The density and volume per atom given here for 19 crystals of four elements are results of PET-MAD-S 1.6 calculations run in UPET 0.3.1. The mean atomic mass follows from the chemical formula alone.

| crystal | structure | mean atomic mass (u) | density (g/cm³) | volume per atom (Å³) |
|---|---|---|---|---|
| Sc2Al3InN6 | C2/m | 31 | 5.03 | 10.18 |
| YAlGa2N4 | R-3m | 39 | 6.24 | 10.36 |
| NbVMo2O8 | P2/m | 39 | 5.93 | 10.82 |
| VCo2MoSi2 | Pmn2_1 | 53 | 7.38 | 12.04 |
| Y2GaBN4 | Pm | 39 | 5.37 | 12.15 |
| Sr2ZnWO6 | P2_1/c | 52 | 6.91 | 12.50 |
| Na2ScCuF6 | Fm-3m | 27 | 3.17 | 14.06 |
| Ti3CoPd2Ge3 | Amm2 | 70 | 7.87 | 14.84 |
| TiWSiGe | Pmm2 | 83 | 9.12 | 15.13 |
| InAu4Pd2Bi | P4/mmm | 166 | 14.84 | 18.52 |
| ScGeSbS4 | I-4m2 | 53 | 3.95 | 22.09 |
| Pd4Sb4TeSe3 | R3 | 106 | 7.88 | 22.42 |
| ZnHg2TeSe2 | Immm | 125 | 8.79 | 23.67 |
| CaCd2SbP | P3m1 | 84 | 5.43 | 25.53 |
| Na2Bi2Se3S | Imm2 | 92 | 5.92 | 25.68 |
| MgPb3Te2Se2 | R3m | 132 | 7.32 | 30.03 |
| Mg2HgTe2S | P3m1 | 89 | 4.86 | 30.57 |
| Rb2LaAgCl6 | Fm-3m | 63 | 3.23 | 32.44 |
| Cs2BiSbTe4 | C2/m | 138 | 5.64 | 40.76 |

In general, the mean atomic mass is higher where the volume per atom is larger. Rb2LaAgCl6 has a larger volume per atom than InAu4Pd2Bi, 32.44 Å³ against 18.52 Å³. Its mean atomic mass is nevertheless lower, 63 u against 166 u. The values of volume per atom span from 40.76 Å³ for Cs2BiSbTe4 down to 10.18 Å³ for Sc2Al3InN6.